Crystals of space group Imm2: band gap, density and mean nearest-neighbour distance

The following table gives the band gap, density and mean nearest-neighbour distance of 6 crystals of space group Imm2, as calculated with r2SCAN in GPAW 26.7.0.

```
crystal	band gap (eV)	density (g/cm³)	mean nearest-neighbour distance (Å)
SiGe2	0.750	4.381	2.41
YScAlN3	0.971	4.843	2.16
LiNbSe3	0.000	5.040	2.57
Ge2Sn	0.000	5.486	2.53
Au2GeSe3	0.000	7.649	2.46
ZrSnPb2O6	3.226	8.423	2.10
```

On the whole, the mean nearest-neighbour distance decreased as the band gap increased, so that crystals with a larger band gap mostly had a smaller mean nearest-neighbour distance. For the rest of the table the mean band gap was 1.399 eV, whereas for the 3 crystals that contain germanium it was 0.250 eV.